# Results for crystals that contain sulfur: band gap and effective hole mass

I ran LDA calculations in GPAW 26.7.0 for 8 crystals that contain sulfur, and the table gives their band gap and effective hole mass. The geometries come from a prior relaxation carried out with r2SCAN+D3(BJ).

| crystal | structure | band gap (eV) | hole mass (mₑ) |
|---|---|---|---|
| SbSBr | Pnma | 1.6 | 0.766 |
| Sb4Se3S3 | Pm | 0.8 | 1.056 |
| Mo4Se5S3 | Cm | 0.8 | 0.895 |
| MoSeS | P6_3mc | 0.7 | 0.838 |
| Pt2SnSe4S2 | C2 | 0.7 | 0.632 |
| PtSnSe2S2 | P2/m | 0.6 | 0.433 |
| SnSeS | P6_3mc | 0.6 | 0.652 |
| Sn5Se7S3 | P3m1 | 0.5 | 0.544 |

Where the band gap is larger, the effective hole mass is mostly larger too. SbSBr does not follow this: its band gap is larger than that of Sb4Se3S3 (1.6 eV against 0.8 eV), yet its effective hole mass is smaller (0.766 mₑ against 1.056 mₑ). Crystals that contain tin (4 of them) average 0.6 eV in band gap, while the others average 1.0 eV.